**Calculated c-axis Drude plasma energy and density for crystals that contain silver**

The table below lists the c-axis Drude plasma energy and density of 12 crystals that contain silver, calculated with PBEsol in GPAW 26.7.0. Unlike the other columns, the mean atomic mass was not calculated. It is fixed by the formula of each crystal.

```json
[
  {"crystal": "Al4Ag", "structure": "I4/m", "c-axis Drude plasma energy (eV)": 10.28, "density (g/cm³)": 4.4, "mean atomic mass (u)": 43},
  {"crystal": "LiAg", "structure": "P4/mmm", "c-axis Drude plasma energy (eV)": 7.59, "density (g/cm³)": 6.3, "mean atomic mass (u)": 57},
  {"crystal": "LiAg", "structure": "R-3m", "c-axis Drude plasma energy (eV)": 6.57, "density (g/cm³)": 6.0, "mean atomic mass (u)": 57},
  {"crystal": "AlAg", "structure": "P-3m1", "c-axis Drude plasma energy (eV)": 6.27, "density (g/cm³)": 6.8, "mean atomic mass (u)": 67},
  {"crystal": "FeAg", "structure": "P4/mmm", "c-axis Drude plasma energy (eV)": 6.80, "density (g/cm³)": 9.5, "mean atomic mass (u)": 82},
  {"crystal": "GaAg3", "structure": "P-3m1", "c-axis Drude plasma energy (eV)": 7.80, "density (g/cm³)": 9.9, "mean atomic mass (u)": 98},
  {"crystal": "AgRh", "structure": "P4/mmm", "c-axis Drude plasma energy (eV)": 5.36, "density (g/cm³)": 11.6, "mean atomic mass (u)": 105},
  {"crystal": "InAg3", "structure": "P-3m1", "c-axis Drude plasma energy (eV)": 8.18, "density (g/cm³)": 10.0, "mean atomic mass (u)": 110},
  {"crystal": "Ag3Sn", "structure": "P-3m1", "c-axis Drude plasma energy (eV)": 7.71, "density (g/cm³)": 9.8, "mean atomic mass (u)": 111},
  {"crystal": "Ag3Sb", "structure": "P-3m1", "c-axis Drude plasma energy (eV)": 7.18, "density (g/cm³)": 9.7, "mean atomic mass (u)": 111},
  {"crystal": "AgPb", "structure": "P4/mmm", "c-axis Drude plasma energy (eV)": 7.76, "density (g/cm³)": 11.5, "mean atomic mass (u)": 158},
  {"crystal": "AgAu2", "structure": "I4/mmm", "c-axis Drude plasma energy (eV)": 8.71, "density (g/cm³)": 16.3, "mean atomic mass (u)": 167}
]
```

Of the crystals in the table, Al4Ag has the highest c-axis Drude plasma energy (10.28 eV) and AgRh the lowest c-axis Drude plasma energy (5.36 eV). For this set of crystals, the mean atomic mass neither rises nor falls consistently with the c-axis Drude plasma energy. With a c-axis Drude plasma energy of 7.80 eV, GaAg3 is very close to AgPb (7.76 eV), but the mean atomic mass differs markedly between the two (98 u against 158 u).